The table lists maximum atomic spin moment and density of states near the Fermi level for 8 crystals of space group P4/mmm that contain germanium. I calculated every value with r2SCAN, running VASP 6.6.1. The crystal structures were relaxed with PBEsol before these calculations.

```
crystal	max. spin moment of an atom (μB)	DOS within 0.2 eV of the Fermi level (states/eV per atom)
Fe6PtGe	2.85	0.6
MnFe6Ge	2.77	0.7
Fe6RuGe	2.66	0.7
Fe6NiGe	2.63	0.7
Fe6CoGe	2.61	0.6
VGe2Pb	1.83	0.5
Co2SiGe	0.97	0.2
Co5Si3Ge2	0.89	0.3
```

Fe6PtGe has the largest maximum atomic spin moment in the table, at 2.85 μB, and Co5Si3Ge2 the smallest, at 0.89 μB. Crystals with a higher density of states near the Fermi level mostly have a larger maximum atomic spin moment as well, though not in every case.

Against this, Fe6NiGe has a higher density of states near the Fermi level than Fe6PtGe (0.7 states/eV per atom against 0.6 states/eV per atom), while its maximum atomic spin moment is smaller: 2.63 μB against 2.85 μB. A mean maximum atomic spin moment of 2.70 μB holds for the 5 crystals that contain iron, compared with 1.23 μB for the others.